These are my PBEsol results from GPAW 26.7.0 for 15 crystals of space group I2_12_12_1 that contain phosphorus, listing the volume per atom and lattice parameter b of each.

```json
[
  {"crystal": "ZnSnBiP", "volume per atom (Å³)": 27.49, "b (Å)": 6.04},
  {"crystal": "In4As3P", "volume per atom (Å³)": 27.33, "b (Å)": 6.03},
  {"crystal": "MgSnAsP", "volume per atom (Å³)": 26.07, "b (Å)": 6.03},
  {"crystal": "CdSnAsP", "volume per atom (Å³)": 26.36, "b (Å)": 6.01},
  {"crystal": "ZnPbSbP", "volume per atom (Å³)": 27.51, "b (Å)": 5.98},
  {"crystal": "MgGeAsP", "volume per atom (Å³)": 23.28, "b (Å)": 5.91},
  {"crystal": "MgSiAsP", "volume per atom (Å³)": 22.02, "b (Å)": 5.88},
  {"crystal": "GaInAsP", "volume per atom (Å³)": 24.06, "b (Å)": 5.79},
  {"crystal": "ZnGeSbP", "volume per atom (Å³)": 23.60, "b (Å)": 5.77},
  {"crystal": "AlIn3P4", "volume per atom (Å³)": 23.95, "b (Å)": 5.77},
  {"crystal": "ZnSnAsP", "volume per atom (Å³)": 23.58, "b (Å)": 5.74},
  {"crystal": "ZnSiSbP", "volume per atom (Å³)": 22.57, "b (Å)": 5.72},
  {"crystal": "AlGa3As2P2", "volume per atom (Å³)": 21.77, "b (Å)": 5.58},
  {"crystal": "ZnGeAsP", "volume per atom (Å³)": 21.05, "b (Å)": 5.56},
  {"crystal": "BeGeAsP", "volume per atom (Å³)": 18.52, "b (Å)": 5.29}
]
```

The volume per atom ranges from 18.52 Å³ for BeGeAsP up to 27.51 Å³ for ZnPbSbP. As a rough trend, the entries with a larger volume per atom also have a larger lattice parameter b. I'd point to AlIn3P4 and MgGeAsP as one exception. The volume per atom is 23.95 Å³ for AlIn3P4 and 23.28 Å³ for MgGeAsP, while the lattice parameter b is 5.77 Å for AlIn3P4 and 5.91 Å for MgGeAsP, so the lattice parameter b of AlIn3P4 is smaller despite its larger volume per atom. Averaged over the 4 crystals that contain germanium, the volume per atom is 21.61 Å³. For the rest it is 24.79 Å³. Going down the group (MgSiAsP 22.02 Å³, MgGeAsP 23.28 Å³, MgSnAsP 26.07 Å³), the volume per atom rises at every step.